For 8 crystals that contain oxygen, the Debye temperature, Poisson's ratio and maximum zone-centre phonon frequency without LO shift were calculated with MACE-MPA-0 in MACE. The results are given below.

```
crystal,elastic Debye temperature (K),Poisson's ratio,"max. phonon at Γ, no LO shift (cm⁻¹)"
CrInH2O4 (Pm),608.9,0.26,2271.81
Sc2PbB2O7 (R32),288.7,0.39,1161.07
Ge3N2O3 (Cmc2_1),525.7,0.30,857.10
Sr2HfFeO6 (Fm-3m),430.2,0.26,615.06
LaLu3Y2O9 (Cm),372.4,0.32,590.28
Cs4SnO4 (C2/c),142.0,0.37,565.92
EuZrSO2 (P4/mmm),361.1,0.27,448.19
LiHgO (P4/mmm),255.2,0.31,400.47
```

In general, a higher maximum zone-centre phonon frequency without LO shift goes with a higher Debye temperature in this table. One exception is Sc2PbB2O7 compared with Sr2HfFeO6. Its maximum zone-centre phonon frequency without LO shift of 1161.07 cm⁻¹ exceeds the 615.06 cm⁻¹ of Sr2HfFeO6, while its Debye temperature of 288.7 K is lower than the 430.2 K of Sr2HfFeO6. Across the table, CrInH2O4 is at the top end of the maximum zone-centre phonon frequency without LO shift range with 2271.81 cm⁻¹, and LiHgO is at the bottom end with 400.47 cm⁻¹.